This table gives calculated effective hole mass and band gap for 12 crystals that contain sulfur. The method is PBE, and the program is CP2K. Before these calculations, all structures were relaxed with a different method, r2SCAN. The column of mean atomic masses is derived from the formulas rather than computed.

| crystal | hole mass (mₑ) | band gap (eV) | mean atomic mass (u) |
|---|---|---|---|
| Cd6Te4SeS (P3) | 0.163 | 0.398 | 108.0 |
| Cd4Te2SeS (Pm) | 0.183 | 0.565 | 102.0 |
| ZnCd5Se4S2 (R3) | 0.225 | 0.828 | 84.0 |
| CdS (P6_3mc) | 0.306 | 1.093 | 72.2 |
| Mg3Pb3Se4S2 (P4mm) | 0.359 | 0.889 | 89.5 |
| ZnS (P6_3mc) | 0.396 | 2.146 | 48.7 |
| Zr3HfS8 (P1) | 0.468 | 0.751 | 59.1 |
| Mg3Zn2Cd3S8 (Pm) | 0.505 | 1.866 | 49.8 |
| AlGaIn6S8 (Amm2) | 0.560 | 0.738 | 65.1 |
| Hf2Sn2S5O3 (Cm) | 0.853 | 0.382 | 66.9 |
| KSbS2 (C2/c) | 0.974 | 1.564 | 56.2 |
| Si2GeSnS8 (P3) | 1.078 | 0.831 | 42.0 |

Si2GeSnS8 has the largest effective hole mass in the table, 1.078 mₑ, and Cd6Te4SeS has the smallest, at 0.163 mₑ. There is a tendency for the effective hole mass to be smaller in crystals whose mean atomic mass is higher. Hf2Sn2S5O3 and ZnS go against the tendency. With 66.9 u against 48.7 u, the mean atomic mass of Hf2Sn2S5O3 is higher, while its effective hole mass, 0.853 mₑ, is larger than that of ZnS, 0.396 mₑ.

Compared with measured band gaps, those from PBE are usually too small.